For 19 crystals of space group P3m1, the table gives the Debye temperature and bulk modulus as calculated with LDA in CP2K.

| crystal | elastic Debye temperature (K) | bulk modulus (GPa) |
|---|---|---|
| GeSnSeS | 203.3 | 32.30 |
| Cd2HgTe3 | 153.3 | 45.35 |
| ZnCd2Te3 | 182.6 | 47.61 |
| InAlSb2 | 238.7 | 51.08 |
| ZnCdTeSe | 207.6 | 55.47 |
| Al2GaSb3 | 284.9 | 56.44 |
| Al3BiSbAs | 279.4 | 56.80 |
| In3AsP2 | 279.0 | 66.63 |
| AlGaInAs3 | 313.5 | 68.01 |
| Si3Sn | 420.6 | 78.00 |
| Al3As2P | 434.4 | 78.87 |
| AlGaInP3 | 402.4 | 81.84 |
| GaAlP2 | 480.2 | 89.16 |
| Si3Ge | 536.0 | 91.38 |
| Si5Ge | 566.7 | 93.17 |
| GaBSbP | 455.2 | 95.89 |
| Si3C | 647.5 | 117.17 |
| AlGaInN3 | 558.7 | 175.99 |
| AlBN2 | 1126.8 | 257.98 |

- Crystals with a higher Debye temperature mostly have a higher bulk modulus as well.
- One departure is seen for Al2GaSb3, whose Debye temperature of 284.9 K is higher than the 279.0 K of In3AsP2, while its bulk modulus of 56.44 GPa is lower than the 66.63 GPa of In3AsP2.
- The tendency also fails for Si3Ge and GaBSbP. Si3Ge reaches a higher Debye temperature than GaBSbP, 536.0 K against 455.2 K, and still ends up with a lower bulk modulus: 91.38 GPa compared with 95.89 GPa.
- On average, the Debye temperature comes to 181.2 K for the 3 crystals that contain cadmium and to 451.7 K for the rest.